Calculations with r2SCAN in the unnamed plane-wave code supplied the mean nearest-neighbour distances shown here for 13 crystals of three elements. The mean atomic mass needs no calculation beyond the formula itself.

```
crystal   structure  mean atomic mass (u)  mean nearest-neighbour distance (Å)
MgHgTe2         R3m                120.02                                2.813
Al2AuPt      P2_1/c                111.50                                2.522
TaVGe        I4/mmm                101.51                                2.555
MgHg7O8        P3m1                 97.28                                2.136
ZnCd3Se4       P3m1                 89.81                                2.578
GaIn3As4       Pmm2                 89.23                                2.552
Ga2AsP           Cm                 61.34                                2.384
Nb6PbS16       Amm2                 55.55                                2.379
Na2PtO2        Immm                 54.61                                2.155
TaAlO4           Cm                 45.32                                1.807
Al3InP4       I-42m                 39.96                                2.392
TaSi3C4          Cm                 39.16                                1.788
Na3LiH4       Pm-3m                  9.99                                2.324
```

Among all entries, MgHgTe2 shows the largest mean nearest-neighbour distance (2.813 Å) and TaSi3C4 the smallest (1.788 Å). In general, a higher mean atomic mass goes with a larger mean nearest-neighbour distance in this table. Consider MgHg7O8 and Al3InP4. Although the mean atomic mass of MgHg7O8 is higher (97.28 u against 39.96 u), its mean nearest-neighbour distance is smaller: 2.136 Å against 2.392 Å. The comparison of Al2AuPt with ZnCd3Se4 runs against the tendency too: mean atomic mass is 111.50 u for Al2AuPt and 89.81 u for ZnCd3Se4, so Al2AuPt has the higher mean atomic mass, but mean nearest-neighbour distance is 2.522 Å for Al2AuPt and 2.578 Å for ZnCd3Se4, which makes it smaller for Al2AuPt.